The table holds calculated defect formation energy, maximum shift of a host atom and outward shift of the neighbours. It covers 10 point defects in crystals that contain niobium. The calculations used PBEsol in VASP 6.6.1.

```
crystal     crystal structure                                                                        defect  defect formation energy (eV)  max. shift of a host atom (Å)  mean outward shift of neighbours (Å)
HfTaNbC3                 P3m1                                           Hf-on-Nb antisite, cell of 24 atoms                        −0.854                           0.02                                  0.02
LiNbO3                    R-3                                                   O vacancy, cell of 39 atoms                         5.703                           0.27                                  0.11
TiNbAlC                 P-6m2  Al-on-C antisite, +0.5% biaxial strain in the (0001) plane, cell of 32 atoms                         6.016                           0.27                                  0.20
TaNb5N6                  Pmm2                                     N vacancy (site 2 of 4), cell of 23 atoms                         4.946                           0.02                                  0.02
HfTi2NbSi8                 Pm                                    Si vacancy (site 7 of 8), cell of 23 atoms                         1.325                           0.10                                 −0.02
TaNb3P4                    C2                                    Nb vacancy (site 2 of 2), cell of 31 atoms                         4.925                           0.08                                 −0.04
Ta2NbWC4                 P3m1                                    Ta vacancy (site 1 of 2), cell of 31 atoms                         5.347                           0.17                                  0.03
Nb3Au                   Pm-3n                                                  Nb vacancy, cell of 31 atoms                         1.960                           0.08                                 −0.02
Li2NbCo3O8               R-3m                                                  Co vacancy, cell of 27 atoms                         2.856                           0.31                                  0.16
ScNbGe2O8                 I-4                             Nb-on-Ge antisite (site 1 of 2), cell of 24 atoms                        −2.204                           0.19                                  0.09
```

The mean maximum shift of a host atom is 0.26 Å for the 3 crystals that contain oxygen, and 0.11 Å for the rest. There is a positive tendency. Where the maximum shift of a host atom is larger, the outward shift of the neighbours is mostly larger too. An exception: the Si vacancy in HfTi2NbSi8 has a larger maximum shift of a host atom than the Hf-on-Nb antisite in HfTaNbC3 (0.10 Å against 0.02 Å). Its outward shift of the neighbours is smaller all the same (−0.02 Å against 0.02 Å). Likewise, the maximum shift of a host atom of the Nb vacancy in TaNb3P4, 0.08 Å, is larger than that of the N vacancy in TaNb5N6, 0.02 Å. The outward shift of the neighbours of the Nb vacancy in TaNb3P4 is smaller, however: −0.04 Å compared with 0.02 Å.

The defects are neutral. Their energies refer to atoms exchanged with the pure elements.